## Crystals that contain silver, calculated basal-plane product of resistivity and mean free path, mean nearest-neighbour distance, basal-plane phonon-limited resistivity at 300 K and electron mean free path at 300 K

In the table below, 10 crystals that contain silver are listed together with their basal-plane product of resistivity and mean free path, mean nearest-neighbour distance, basal-plane phonon-limited resistivity at 300 K and electron mean free path at 300 K, which were calculated with PBEsol using the unnamed plane-wave code.

| crystal | basal-plane product of resistivity and mean free path (×10⁻¹⁶ Ω m²) | mean nearest-neighbour distance (Å) | basal-plane phonon-limited resistivity at 300 K (μΩ cm) | electron mean free path at 300 K (nm) |
|---|---|---|---|---|
| AgPt5 (P4/mmm) | 4.783 | 2.7648 | 12.2 | 6.0 |
| AgPd (WC type) | 7.553 | 2.7838 | 3.5 | 31.4 |
| AlCuAg2 (P3m1) | 9.212 | 2.6244 | 6.6 | 17.0 |
| Al2Cu3Ag (P3m1) | 9.219 | 2.5753 | 6.9 | 15.1 |
| AlCu2Ag (P4mm) | 8.159 | 2.5372 | 5.5 | 15.2 |
| CuAg (WC type) | 7.598 | 2.6892 | 3.4 | 24.5 |
| YAg2B2C (I4/mmm) | 13.667 | 1.9462 | 17.7 | 8.4 |
| CuAgIrRu (P4mm) | 8.192 | 2.6212 | 6.8 | 13.5 |
| NiAgSn2 (P-3m1) | 9.331 | 2.6208 | 7.2 | 12.8 |
| Ag2AuSn (P-3m1) | 8.150 | 2.8663 | 7.8 | 11.0 |

- In this set, the mean nearest-neighbour distance is largest for Ag2AuSn and smallest for YAg2B2C, with values of 2.8663 Å and 1.9462 Å.
- A larger basal-plane product of resistivity and mean free path tends to go with a smaller mean nearest-neighbour distance in this table.
- This does not hold for AlCuAg2 and AlCu2Ag. The basal-plane product of resistivity and mean free path of AlCuAg2 is larger (9.212 ×10⁻¹⁶ Ω m² against 8.159 ×10⁻¹⁶ Ω m²), but its mean nearest-neighbour distance is larger (2.6244 Å against 2.5372 Å).
- The tendency is also not followed by Ag2AuSn and AgPt5. For Ag2AuSn, the basal-plane product of resistivity and mean free path (8.150 ×10⁻¹⁶ Ω m²) is larger than for AgPt5 (4.783 ×10⁻¹⁶ Ω m²), but the mean nearest-neighbour distance (2.8663 Å) is larger than for AgPt5 (2.7648 Å).